VASP 6.6.1 was used with r2SCAN to calculate the net spin moment per atom and density of states near the Fermi level of 8 crystals of three elements. The table gives the results.

```
crystal	structure	net moment per atom (μB)	DOS within 0.2 eV of the Fermi level (states/eV per atom)
CoNiO3	R-3	0.20	0.4
CuSnO3	R32	0.20	0.5
VIrO4	Cmmm	0.10	0.5
Al2Ni5Pt	I4/mmm	0.22	0.5
V4CrN5	I4/m	0.28	0.7
CoNi3Cu4	R3m	0.43	0.7
Mn2Pd5Pt	P4/mmm	1.23	0.8
ErAlAu	half-Heusler	1.12	1.2
```

ErAlAu has the highest density of states near the Fermi level in the table, at 1.2 states/eV per atom. CoNiO3 has the lowest, at 0.4 states/eV per atom. The net spin moment per atom tends to follow the density of states near the Fermi level. It is mostly larger where the density of states near the Fermi level is higher. VIrO4 is an exception. Its density of states near the Fermi level is higher than that of CoNiO3, 0.5 states/eV per atom against 0.4 states/eV per atom. Yet its net spin moment per atom is smaller, 0.10 μB against 0.20 μB. Of the crystals listed, 3 contain oxygen. Their density of states near the Fermi level averages 0.5 states/eV per atom, against 0.8 states/eV per atom for the others.